Table of mean nearest-neighbour distances for crystals of space group P4/mmm

UPET was used with PET-MAD-S 1.6 to calculate mean nearest-neighbour distances. The calculations cover 11 crystals of space group P4/mmm. The table below gives the results. The chemical formula alone gives the mean atomic mass. It is listed for reference, not as a calculated result.

| crystal | mean nearest-neighbour distance (Å) | mean atomic mass (u) |
|---|---|---|
| TaWGe4 | 2.719 | 109.22 |
| TiTaRu2 | 2.698 | 107.74 |
| NaInO | 2.259 | 51.27 |
| Hg2Pt | 2.800 | 198.75 |
| CrReO6 | 1.834 | 41.77 |
| GeSnTeSe | 2.996 | 99.48 |
| BiCl2F | 2.479 | 74.72 |
| InAg2Sn | 3.086 | 112.32 |
| Lu6ZnPbC2 | 2.540 | 134.64 |
| La2ScAlO6 | 2.071 | 44.58 |
| Cd2SO | 2.519 | 68.22 |

In this table, a larger mean nearest-neighbour distance tends to go with a higher mean atomic mass. The tendency has exceptions. GeSnTeSe and Lu6ZnPbC2 are an example of an exception. Although the mean nearest-neighbour distance of GeSnTeSe is larger, at 2.996 Å against 2.540 Å, its mean atomic mass is lower, at 99.48 u against 134.64 u. The comparison of InAg2Sn with Hg2Pt gives another exception. InAg2Sn reaches the larger mean nearest-neighbour distance of the two, with 3.086 Å for InAg2Sn and 2.800 Å for Hg2Pt. For mean atomic mass, the value of InAg2Sn is lower, with 112.32 u for InAg2Sn and 198.75 u for Hg2Pt. Lu6ZnPbC2 and Cd2SO have nearly the same mean nearest-neighbour distance, 2.540 Å and 2.519 Å. Their mean atomic mass differs clearly, with 134.64 u for Lu6ZnPbC2 and 68.22 u for Cd2SO.